Calculations with LDA, carried out in GPAW 26.7.0 with local orbitals, provided the effective hole mass, effective electron mass and band gap of the 7 sheets that contain germanium given in the table. The structures used here were obtained from a previous relaxation with rev-vdW-DF2.

| crystal | form | hole mass (mₑ) | electron mass (mₑ) | band gap (eV) |
|---|---|---|---|---|
| Ge2SeS | single layer | 0.294 | 0.230 | 1.2 |
| GeSnS2 | single layer | 0.438 | 0.243 | 1.0 |
| Ge4TeSeS2 | 2 layers | 0.507 | 0.180 | 0.9 |
| Ge3SnSe4 | 2 layers | 0.265 | 0.198 | 0.9 |
| Ge5Sn3Se5S3 | single layer | 0.273 | 0.225 | 0.8 |
| ScGe2SbSe5 | single layer | 0.288 | 0.786 | 0.8 |
| Ge2Sn2TeS3 | single layer | 0.844 | 0.207 | 0.3 |

No clear relation between the effective hole mass and the effective electron mass is apparent in this table. With 0.786 mₑ, ScGe2SbSe5 has the largest effective electron mass of all crystals in the table, whereas the effective electron mass of Ge4TeSeS2 is smallest, at 0.180 mₑ.